## Computed c-axis product of resistivity and mean free path, formation energy, c-axis Drude plasma energy and Fermi velocity for crystals of three elements

For 9 crystals of three elements, the c-axis product of resistivity and mean free path, formation energy, c-axis Drude plasma energy and Fermi velocity were calculated in VASP with PBE, and the table collects the results.

```
crystal          c-axis product of resistivity and mean free path (×10⁻¹⁶ Ω m²)  formation energy (eV/atom)  c-axis Drude plasma energy (eV)  mean Fermi velocity (×10⁵ m/s)
Zr2CN (R-3m)                                                              10.85                     -1.3903                            6.255                            8.00
TiNbB2 (P4/mmm)                                                            9.15                     -0.5019                            6.135                            6.66
FePdPt (P3m1)                                                             13.22                     -0.1235                            4.899                            4.53
NiPtRu2 (P-6m2)                                                            7.75                      0.1535                            4.888                            2.95
NiAgRu2 (P4mm)                                                            12.67                      0.2399                            4.195                            3.17
TaNbSi (P3m1)                                                             17.45                     -0.0413                            4.135                            5.09
Co2NiIr (P3m1)                                                            10.92                      0.0595                            3.743                            2.58
Co2AgRu (P3m1)                                                            16.86                      0.3010                            3.568                            3.07
CaCuO2 (P4/mmm)                                                         1017.58                     -1.7872                            0.559                            6.56
```

The Fermi velocity ranged from 2.58 ×10⁵ m/s for Co2NiIr to 8.00 ×10⁵ m/s for Zr2CN. On the whole, the formation energy fell as the Fermi velocity rose, though not in every case. This did not hold for NiAgRu2 and Co2NiIr. NiAgRu2 had a higher Fermi velocity (3.17 ×10⁵ m/s, against 2.58 ×10⁵ m/s for Co2NiIr), and yet its formation energy was higher: 0.2399 eV/atom against 0.0595 eV/atom.